# Maximum atomic spin moment and gap between filled and empty levels for point defects in crystals that contain titanium

Here we collect 10 point defects in crystals that contain titanium. For each one the table gives the maximum atomic spin moment and gap between filled and empty levels, calculated with LDA using CP2K. The crystal structures had been relaxed with r2SCAN before these calculations.

```
crystal	crystal structure	defect	max. spin moment of an atom (μB)	gap between filled and empty levels (eV)
MgZrTiO5	Amm2	5% N	0.787	0.474
NaTi2BiO6	R3	Ti vacancy (6-fold site), cell of 29 atoms	0.845	0.248
PbTiO3	P4mm	C-doped, cell of 30 atoms	1.216	0.177
TiAl2O5	Cmcm	Zn-doped, cell of 48 atoms	0.261	0.154
TiO2	P4_2/mnm	Ti vacancy, cell of 23 atoms	1.036	0.144
ZrTiSe4	Pmmn	Se vacancy (site 1 of 4), cell of 23 atoms	0.000	0.000
TiZnO3	R-3	Ag-doped, cell of 40 atoms	0.387	0.000
TiSiC2	R3m	N-doped, cell of 48 atoms	0.157	0.000
KLaTi2O6	P4/mmm	16.7% N	0.779	0.000
Ti2SnPb3O9	P4mm	Ti vacancy (site 2 of 2), cell of 29 atoms	0.000	0.000
```

Crystals with a larger gap between filled and empty levels tend to have a larger maximum atomic spin moment as well, though not in every case. Compare MgZrTiO5 with 5% N with C-doped PbTiO3: MgZrTiO5 with 5% N has a larger gap between filled and empty levels (0.474 eV versus 0.177 eV), and still its maximum atomic spin moment of 0.787 μB is smaller than the 1.216 μB of C-doped PbTiO3.